Table of films with (100) faces: ionisation energy and band gap

With LDA in VASP, the ionisation energy and band gap were calculated for 15 films with (100) faces. The results are listed in the table. The crystal structures were relaxed beforehand with PBEsol. This is a different method.

| crystal | crystal structure | film | ionisation energy (eV) | band gap (eV) |
|---|---|---|---|---|
| BaCdAsF(100) | P4/nmm | 6.6 Å | 3.8 | 0.56 |
| LaTeF(100) | P4/nmm | 10.6 Å | 4.5 | 1.15 |
| AlInBAs3(100) | Imm2 | 3.8 Å | 4.7 | 0.56 |
| Si2Ge(100) | C2/m | 11.7 Å, H-capped | 4.7 | 0.87 |
| Y2TeO2(100) | I4/mmm | 3.9 Å | 4.7 | 1.18 |
| Si2GeC(100) | Pmn2_1 | 9.7 Å | 5.1 | 0.32 |
| Ga3AsP2(100) | I-4m2 | 7.8 Å | 5.3 | 0.94 |
| ZrO2(100) | P4_2/nmc | 9.0 Å | 5.5 | 2.99 |
| GaInTe5(100) | I-4 | 11.9 Å | 5.5 | 0.93 |
| Al3As2P(100) | I-4m2 | 7.9 Å | 5.6 | 1.08 |
| BaCaZr2O6(100) | Imm2 | 11.7 Å | 5.8 | 3.78 |
| SiGeN2O(100) | P2_1 | 19.2 Å | 7.1 | 2.91 |
| AlGaO3(100) | C2/m | 11.7 Å | 7.1 | 3.08 |
| PbClF(100) | P4/nmm | 4.1 Å | 7.2 | 3.61 |
| SiGeO4(100) | P-42_1m | 6.5 Å | 8.9 | 2.92 |

Of all entries, the ionisation energy of SiGeO4(100) is highest (8.9 eV). That of BaCdAsF(100) is lowest (3.8 eV). When the crystals are compared, a higher ionisation energy is usually matched by a larger band gap.

One exception is Si2GeC(100) compared with LaTeF(100): Si2GeC(100) has the higher ionisation energy of the two (5.1 eV against 4.5 eV), yet its band gap is smaller (0.32 eV against 1.15 eV). GaInTe5(100) and Y2TeO2(100) form a further exception. Ionisation energy: 5.5 eV for GaInTe5(100), 4.7 eV for Y2TeO2(100). So the higher ionisation energy belongs to GaInTe5(100). Band gap: 0.93 eV for GaInTe5(100), 1.18 eV for Y2TeO2(100). Against the tendency, the band gap of GaInTe5(100) is smaller. If only the 6 crystals that contain oxygen are taken, the mean ionisation energy is 6.5 eV. For the others, the mean is 5.2 eV.